## Calculated volume per atom, minimum optical phonon frequency, density and Young's modulus for crystals of four elements

Below are calculated values of the volume per atom, minimum optical phonon frequency, density and Young's modulus for 9 crystals of four elements, obtained with MACE-MPA-0 in MACE.

| crystal | volume per atom (Å³) | min. optical phonon at Γ (cm⁻¹) | density (g/cm³) | Young's modulus (GPa) |
|---|---|---|---|---|
| GaIn5As3N3 (Cm) | 21.041 | 35.8 | 5.99 | 63.80 |
| SrZr2SnO6 (Pmm2) | 15.027 | 54.6 | 5.36 | 132.57 |
| WMoSi2C4 (P3m1) | 11.561 | -64.9 | 6.89 | 235.31 |
| Nb2CrCN2 (P-3m1) | 10.177 | 90.5 | 7.56 | 300.07 |
| GaInAsN (R3m) | 19.491 | 66.2 | 5.82 | 76.68 |
| MgHgC2O6 (R-3) | 11.046 | 101.5 | 5.18 | 73.63 |
| Hf3Sn3P5N3 (P-6) | 24.157 | -120.8 | 5.34 | 54.61 |
| Ni4Ru4Si5Ge3 (Pm) | 13.576 | 85.0 | 7.62 | 209.87 |
| Sc2AlInSe6 (R3) | 24.023 | 52.8 | 4.88 | 61.10 |

The density tends to follow the Young's modulus, being higher for most crystals whose Young's modulus is higher. SrZr2SnO6 and GaIn5As3N3 run against this tendency. Although the Young's modulus of SrZr2SnO6 is higher, 132.57 GPa as against 63.80 GPa, its density (5.36 g/cm³) is lower than that of GaIn5As3N3 (5.99 g/cm³). At one end of the range sits Ni4Ru4Si5Ge3, whose density is 7.62 g/cm³, and at the other end sits Sc2AlInSe6, with 4.88 g/cm³. The table lists phonon frequencies, where a negative value marks an imaginary mode. Such a mode shows that the structure as given is not stable. Some of these crystals exist only on paper, and calculations like these do not show which of them can be made.